The table lists the defect formation energy and outward shift of the neighbours of 8 molybdenum vacancies. All values were calculated with PBE+D3(BJ) in VASP 6.6.1.

| crystal | crystal structure | defect | defect formation energy (eV) | mean outward shift of neighbours (Å) |
|---|---|---|---|---|
| TiMo3S8 | P-6m2 | Mo vacancy (site 1 of 2), cell of 35 atoms | 6.974 | 0.05 |
| Mo2TeSe3 | P-3m1 | Mo vacancy (next to 6 Se), cell of 35 atoms | 5.387 | -0.01 |
| TaMo3S8 | Pmm2 | Mo vacancy (site 3 of 3), cell of 23 atoms | 5.594 | 0.04 |
| Ta2Mo2SeS7 | P3m1 | Mo vacancy (site 2 of 2), cell of 35 atoms | 6.214 | 0.03 |
| Mo4Se3S5 | P3m1 | Mo vacancy (site 2 of 4), cell of 35 atoms | 5.194 | -0.11 |
| WMoS4 | R3m | Mo vacancy, cell of 23 atoms | 6.925 | -0.02 |
| NbMoS4 | P-6m2 | Mo vacancy, cell of 23 atoms | 6.864 | 0.04 |
| TaMoSe4 | P-6m2 | Mo vacancy, −0.75% biaxial strain in the (0001) plane, cell of 23 atoms | 5.272 | -0.03 |

- In most pairs of crystals, the one with the larger outward shift of the neighbours also had the higher defect formation energy.
- Not every pair followed it. The Mo vacancy in TaMo3S8 had a larger outward shift of the neighbours than the Mo vacancy in WMoS4 (0.04 Å against -0.02 Å), but a defect formation energy of 5.594 eV, which was lower than the 6.925 eV of the Mo vacancy in WMoS4.
- At the two ends of the range of defect formation energy stood the Mo vacancy in TiMo3S8 with 6.974 eV and the Mo vacancy in Mo4Se3S5 with 5.194 eV.

Defect energies were computed for neutral defects, with atoms exchanged with the pure elements.